## Crystals of space group Imm2 that contain phosphorus: band gap and lattice parameter a

We calculated the band gap and lattice parameter a of 15 crystals of space group Imm2 that contain phosphorus. The method was SCAN. The program was VASP 6.6.1. The results are collected in the table below.

\begin{tabular}{lrr}
\hline
crystal & band gap (eV) & a (Å) \\
\hline
Al4GaP5 & 1.89 & 3.866 \\
GaIn2SbP2 & 0.55 & 4.218 \\
In3Sb2P & 0.00 & 4.457 \\
Ga3Sb2P & 0.27 & 4.174 \\
AlIn2SbP2 & 0.58 & 4.192 \\
B5SbAs2P2 & 0.62 & 3.368 \\
In3AsPN & 0.00 & 4.009 \\
GaIn4AsP4 & 0.80 & 4.126 \\
NbVP2 & 0.00 & 3.224 \\
TaVP2 & 0.00 & 3.206 \\
AlIn4AsP4 & 1.13 & 4.130 \\
TiVP2 & 0.00 & 3.201 \\
Ga5SbAs2P2 & 0.66 & 4.009 \\
AlGaInP3 & 1.82 & 3.947 \\
In4BAsP4 & 0.29 & 3.954 \\
\hline
\end{tabular}

Look at AlGaInP3 and In4BAsP4. They nearly share the same lattice parameter a: 3.947 Å against 3.954 Å. But the band gap of AlGaInP3 is 1.82 eV, while that of In4BAsP4 is 0.29 eV. Next, compare the lattice parameter a with the band gap. In this table, the two show no clear relation. Some crystals contain aluminium. There are 4 of them. On average, their band gap is 1.35 eV. For the others, the average is 0.29 eV.